### Calculated layer spacing, mean nearest-neighbour distance and energy above the bulk of sheets that contain tellurium

The table below lists the layer spacing, mean nearest-neighbour distance and energy above the bulk of 6 sheets that contain tellurium, all calculated with optB86b-vdW in VASP.

| crystal | form | layer spacing (Å) | mean nearest-neighbour distance (Å) | energy above the bulk (J/m²) |
|---|---|---|---|---|
| WTeS | 2 layers | 6.6084 | 2.53 | 0.6 |
| WTe2 | 3 layers | 7.0639 | 2.73 | 0.4 |
| HfTeSe | 3 layers | 6.4925 | 2.74 | 0.4 |
| Sc2Te2Se | 2 layers | 9.8565 | 2.83 | 0.4 |
| InBiTeSe2 | 2 layers | 9.6707 | 2.89 | 0.4 |
| GeBi2Te4 | 2 layers | 13.8719 | 3.04 | 0.4 |

- There is a tendency for the mean nearest-neighbour distance and the layer spacing to rise together: crystals with a larger mean nearest-neighbour distance usually have a larger layer spacing.
- One exception: HfTeSe has a larger mean nearest-neighbour distance than WTeS (2.74 Å against 2.53 Å), while its layer spacing is smaller (6.4925 Å against 6.6084 Å).
- The mean nearest-neighbour distance ranges from 2.53 Å for WTeS up to 3.04 Å for GeBi2Te4.